### Band gap and electron affinity of sheets that contain chlorine, computed values

Listed here are 12 sheets that contain chlorine together with their band gap and electron affinity, which were computed with PBE+D3(BJ) using VASP 6.6.1.

```
crystal                          form  band gap (eV)  electron affinity (eV)
MgCl2         turned 180°, Cl over Cl          5.949                     2.3
BeCl2                    single layer          5.892                     1.7
LuYCl6                       3 layers          4.838                     3.4
YScCl6                   single layer          4.156                     4.1
ZnCd3Cl8                 single layer          3.987                     3.9
MgCdCl4                      5 layers          3.979                     3.9
LiBiBr2Cl2                   3 layers          2.658                     4.1
CuCl                         3 layers          2.283                     3.5
MnPbI2Cl2                    2 layers          1.843                     4.1
ZrNCl                        2 layers          1.837                     4.8
NbS2Cl2                  single layer          1.637                     4.0
Zr2TiSnN4Cl4                 2 layers          1.340                     5.3
```

The electron affinity and the band gap tend to move in opposite directions: where the electron affinity is larger, the band gap is mostly smaller. YScCl6 and CuCl go against this: YScCl6 has the larger electron affinity of the two (4.1 eV against 3.5 eV), yet its band gap is larger (4.156 eV against 2.283 eV). LiBiBr2Cl2 and NbS2Cl2 likewise depart from the tendency, since LiBiBr2Cl2 has the larger electron affinity (4.1 eV versus 4.0 eV) while its band gap of 2.658 eV is larger than the 1.637 eV found for NbS2Cl2. Among the entries, Zr2TiSnN4Cl4 has the largest electron affinity at 5.3 eV, while BeCl2 has the smallest, at 1.7 eV.